A table of change in volume per atom and maximum atomic spin moment for point defects in crystals that contain tantalum

Here we have calculated the change in volume per atom and maximum atomic spin moment for 6 point defects in crystals that contain tantalum, using r2SCAN as the method and GPAW as the program, and collected the results in a table.

| crystal | crystal structure | defect | change in volume (%) | max. spin moment of an atom (μB) |
|---|---|---|---|---|
| Ta2O5 | C2/m | 25% Sn | 13.2 | 0.34 |
| TiTa3W2N6 | P3m1 | 16.7% P | 6.4 | 0.40 |
| LiTaO3 | R-3 | 25% W | -0.8 | 0.65 |
| Ta2Nb3VN6 | P3m1 | 16.7% O | 1.7 | 0.83 |
| Ta3VO10 | Amm2 | 10% N | 3.5 | 0.29 |
| ScTaPb2O6 | Pmm2 | 16.7% Cl | 24.3 | 0.11 |

As a rule of thumb for this table, a larger change in volume per atom mostly comes with a smaller maximum atomic spin moment, even if not every pair of crystals follows it. The comparison of Ta2O5 with 25% Sn with Ta3VO10 with 10% N goes against the trend. Although Ta2O5 with 25% Sn has the larger change in volume per atom of the two, 13.2 % rather than 3.5 %, its maximum atomic spin moment is larger: 0.34 μB against 0.29 μB. If we sort the table by maximum atomic spin moment, Ta2Nb3VN6 with 16.7% O comes out on top with 0.83 μB, and ScTaPb2O6 with 16.7% Cl sits at the bottom with 0.11 μB.